For this table we calculated the effective electron mass and band gap of 7 crystals that contain nitrogen, using PBE as implemented in GPAW. The mean atomic mass is not a calculated result. It follows directly from the formula.

\begin{tabular}{lrrr}
\hline
crystal & mean atomic mass (u) & electron mass (mₑ) & band gap (eV) \\
\hline
MgGe2PbN4 (Cm) & 54.1 & 0.582 & 1.3 \\
GeSn2N4 (Pm) & 52.3 & 0.126 & 0.3 \\
V3In3N8 (Pm) & 43.5 & 1.362 & 1.3 \\
Ti5SnN8 (R-3m) & 33.6 & 0.493 & 0.8 \\
Si2Ge2SN4O (Cm) & 30.6 & 0.392 & 3.3 \\
YSc4Al2N7 (C2/m) & 30.1 & 0.305 & 0.4 \\
InB3N4 (P-6m2) & 25.4 & 0.280 & 0.4 \\
\hline
\end{tabular}

Of all entries, GeSn2N4 has the smallest band gap and Si2Ge2SN4O the largest, at 0.3 eV and 3.3 eV respectively. As a rule of thumb for this set, the larger the band gap, the larger the effective electron mass, with some exceptions. One exception is Si2Ge2SN4O. Its band gap is larger than that of MgGe2PbN4 (3.3 eV against 1.3 eV), yet its effective electron mass is smaller (0.392 mₑ against 0.582 mₑ).

Keep in mind that these results say nothing about whether each crystal can be made. Some are known only from calculations.